This entry gives the calculated effective hole mass and band gap for 7 crystals that contain tin, obtained with r2SCAN in VASP 6.6.1. A separate method, rev-vdW-DF2, supplies the relaxed crystal structures used here. The mean atomic mass does not come from the calculations. It follows from the formula.

```
crystal            hole mass (mₑ)  mean atomic mass (u)  band gap (eV)
Mg2CdSn5O8 (Pm)             1.647                 55.16          0.374
TiSn4Se8S2 (P3m1)           0.921                 81.24          0.412
Sn2H2O (C2/m)               0.300                 51.09          0.591
Sn3Se5S (P3m1)              0.657                 87.01          0.777
ZrSn4Se2S8 (P3m1)           0.593                 65.37          0.862
MgGe2SnO4 (I4mm)            0.874                 44.03          1.117
SnPbO2 (Cm)                 1.480                 89.48          1.640
```

The table places SnPbO2 at the top in band gap with 1.640 eV and Mg2CdSn5O8 at the bottom with 0.374 eV. Knowing the band gap of a crystal here says little about its mean atomic mass.